**Formation energy and band gap of crystals of space group F-43m**

Listed here are 7 crystals of space group F-43m with their formation energy and band gap. The values come from calculations with LDA, run in CP2K.

| crystal | formation energy (eV/atom) | band gap (eV) |
|---|---|---|
| GaInSb2 | −0.11 | 0.0 |
| Zn2InHg | 0.19 | 0.0 |
| Zn2HgSn | 0.25 | 0.0 |
| ZnIn4CdO8 | −1.68 | 1.1 |
| RbKAlAgF6 | −2.96 | 2.8 |
| CsRbScTlCl6 | −2.09 | 3.0 |
| GeCO4 | −1.22 | 4.0 |

A higher formation energy goes, on the whole, with a smaller band gap. GeCO4 runs against this tendency: its formation energy of −1.22 eV/atom is higher than that of RbKAlAgF6 (−2.96 eV/atom), yet its band gap, 4.0 eV, is larger than the 2.8 eV of RbKAlAgF6. Of the crystals listed, Zn2HgSn has the highest formation energy, 0.25 eV/atom, and RbKAlAgF6 the lowest, −2.96 eV/atom.

As a rule, band gaps from LDA fall below the measured ones.